Computed effective electron mass, minimum direct gap and mean nearest-neighbour distance in crystals that contain oxygen

For this exercise I calculated the effective electron mass, minimum direct gap and mean nearest-neighbour distance of 9 crystals that contain oxygen with r2SCAN, running VASP 6.6.1, and collected the results in the table below. The mean atomic mass column is taken from the formula, not from the calculations.

```json
[
  {"crystal": "NaHf2AlO6 (P4/mmm)", "electron mass (mₑ)": 0.3, "mean atomic mass (u)": 50.29, "minimum direct gap (eV)": 0.831, "mean nearest-neighbour distance (Å)": 2.1444},
  {"crystal": "HfSnSO2 (P4/mmm)", "electron mass (mₑ)": 0.1, "mean atomic mass (u)": 72.25, "minimum direct gap (eV)": 0.923, "mean nearest-neighbour distance (Å)": 2.3123},
  {"crystal": "RbAgO (I4/mmm)", "electron mass (mₑ)": 0.6, "mean atomic mass (u)": 69.78, "minimum direct gap (eV)": 1.842, "mean nearest-neighbour distance (Å)": 2.3097},
  {"crystal": "TiMnO3 (R-3)", "electron mass (mₑ)": 2.2, "mean atomic mass (u)": 30.16, "minimum direct gap (eV)": 1.989, "mean nearest-neighbour distance (Å)": 1.9267},
  {"crystal": "Mg2ScTaO6 (P4/mmm)", "electron mass (mₑ)": 0.3, "mean atomic mass (u)": 37.05, "minimum direct gap (eV)": 2.412, "mean nearest-neighbour distance (Å)": 2.0713},
  {"crystal": "Ti2SnPb3O9 (Pmm2)", "electron mass (mₑ)": 0.7, "mean atomic mass (u)": 65.34, "minimum direct gap (eV)": 2.525, "mean nearest-neighbour distance (Å)": 2.0380},
  {"crystal": "BaO (NiAs type)", "electron mass (mₑ)": 0.6, "mean atomic mass (u)": 76.66, "minimum direct gap (eV)": 2.922, "mean nearest-neighbour distance (Å)": 2.7406},
  {"crystal": "ZnCdSi2O6 (R3)", "electron mass (mₑ)": 0.3, "mean atomic mass (u)": 33.00, "minimum direct gap (eV)": 3.829, "mean nearest-neighbour distance (Å)": 1.8366},
  {"crystal": "AlHO2 (Pmn2_1)", "electron mass (mₑ)": 0.4, "mean atomic mass (u)": 15.00, "minimum direct gap (eV)": 6.941, "mean nearest-neighbour distance (Å)": 1.3565}
]
```

No crystal in the table has a mean nearest-neighbour distance above that of BaO (2.7406 Å) or below that of AlHO2 (1.3565 Å). I see a tendency for mean nearest-neighbour distance and mean atomic mass to go up together, with some exceptions. Compare NaHf2AlO6 with Ti2SnPb3O9: with mean nearest-neighbour distance values of 2.1444 Å and 2.0380 Å, the mean nearest-neighbour distance of NaHf2AlO6 is larger. Its mean atomic mass, however, is lower, at 50.29 u against 65.34 u. Mg2ScTaO6 and Ti2SnPb3O9 have nearly the same mean nearest-neighbour distance (2.0713 Å and 2.0380 Å) but clearly different mean atomic masses (37.05 u and 65.34 u). Keep in mind that these calculations say nothing about whether each crystal can actually be made. Some are known only on paper.